For 13 crystals that contain titanium we tabulate the basal-plane Drude plasma energy and density. These are computed results, obtained with r2SCAN using the unnamed code. These results do not tell us which of the crystals can be made. Some of them exist only on paper.

\begin{tabular}{lrrr}
\hline
crystal & structure & basal-plane Drude plasma energy (eV) & density (g/cm³) \\
\hline
TiNbC2 & R-3m & 5.9 & 6.4 \\
TiIn2Ag & P3m1 & 3.5 & 7.7 \\
Ti3C2N & P-3m1 & 5.5 & 5.1 \\
TiNb2CN2 & I4/mmm & 8.8 & 7.1 \\
TiNbAl2 & I-4m2 & 3.6 & 4.9 \\
TiTaSi2 & P4/mmm & 6.5 & 8.0 \\
TiVC2 & R-3m & 4.8 & 5.4 \\
Ti3Mo2 & R-3m & 3.5 & 6.9 \\
TiAl2Ag & P-6m2 & 4.5 & 5.3 \\
ZrHfTiN3 & I4mm & 7.9 & 8.9 \\
Ti2Pd & I4/mmm & 4.8 & 7.0 \\
TiWN & P3m1 & 5.4 & 11.3 \\
Ti2Ta2CN & P3m1 & 2.9 & 10.2 \\
\hline
\end{tabular}

We find no clear pattern linking the density to the basal-plane Drude plasma energy in this set. For the basal-plane Drude plasma energy, the extremes are TiNb2CN2 (8.8 eV) and Ti2Ta2CN (2.9 eV), the former being the highest and the latter the lowest.